The numbers in this table are calculated, not measured: Fermi velocity, density of states near the Fermi level and minimum optical phonon frequency for 6 crystals of space group P-4m2, from PBEsol runs in Quantum ESPRESSO. For the mean atomic mass, the formula is all we need, so it isn't a result of the calculations.

```
crystal,mean Fermi velocity (×10⁵ m/s),mean atomic mass (u),DOS within 0.2 eV of the Fermi level (states/eV per atom),min. optical phonon at Γ (cm⁻¹)
ZnCuO2,1.930,40,0.621,103
FeCoN2,3.381,36,0.613,126
GeSnPb2,6.906,151,0.203,20
NbSiC2,3.551,36,0.637,191
CdCuO2,4.851,52,0.245,136
Mn2TeSe,2.292,79,0.490,51
```

The minimum optical phonon frequency runs from 20 cm⁻¹ for GeSnPb2 up to 191 cm⁻¹ for NbSiC2. Mean atomic mass and minimum optical phonon frequency tend to move in opposite directions here: where the mean atomic mass is higher, the minimum optical phonon frequency is mostly lower. CdCuO2 and ZnCuO2 don't fit this. The mean atomic mass of CdCuO2 is higher (52 u vs. 40 u), but its minimum optical phonon frequency of 136 cm⁻¹ is higher than the 103 cm⁻¹ of ZnCuO2.